### Crystals that contain vanadium: electron mean free path at 300 K, product of resistivity and mean free path, basal-plane phonon-limited resistivity at 300 K and mean nearest-neighbour distance

We calculated the electron mean free path at 300 K, product of resistivity and mean free path, basal-plane phonon-limited resistivity at 300 K and mean nearest-neighbour distance of 14 crystals that contain vanadium with PBEsol, using the unnamed code. The values are collected below.

```
crystal,structure,electron mean free path at 300 K (nm),resistivity × mean free path (×10⁻¹⁶ Ω m²),basal-plane phonon-limited resistivity at 300 K (μΩ cm),mean nearest-neighbour distance (Å)
Ta2VN3,P-6,18.6,31.0,17.00,2.04
VWSi3Ge,P4mm,11.7,20.6,14.27,2.57
ZrVWC2,R3m,7.7,15.0,21.30,2.12
V2GaC,R3m,8.5,12.7,11.39,2.17
TaNbVC2,R3m,8.2,12.3,17.65,2.13
V2AlC,R3m,8.1,11.9,12.04,2.18
ZrVN,P4/nmm,9.0,11.5,13.21,2.09
VSe,WC type,5.8,10.4,23.49,2.48
V3Cu2,I4/mmm,3.7,9.9,25.30,2.50
TiVCN,R3m,3.3,9.3,27.29,2.07
ZrVC,R3m,3.3,9.1,30.46,2.11
NbVBC,P3m1,6.7,7.8,13.83,1.97
V3W,P4/mmm,3.5,4.3,14.76,2.61
V3Mo,P4/mmm,2.8,4.3,18.60,2.60
```

The 3 crystals that contain nitrogen have a mean product of resistivity and mean free path of 17.3 ×10⁻¹⁶ Ω m², the others one of 10.8 ×10⁻¹⁶ Ω m². The product of resistivity and mean free path and the electron mean free path at 300 K tend to rise together: where the product of resistivity and mean free path is larger, the electron mean free path at 300 K is usually longer. ZrVWC2 goes against this tendency. Its product of resistivity and mean free path is larger than that of ZrVN (15.0 ×10⁻¹⁶ Ω m² against 11.5 ×10⁻¹⁶ Ω m²), yet its electron mean free path at 300 K is shorter (7.7 nm against 9.0 nm).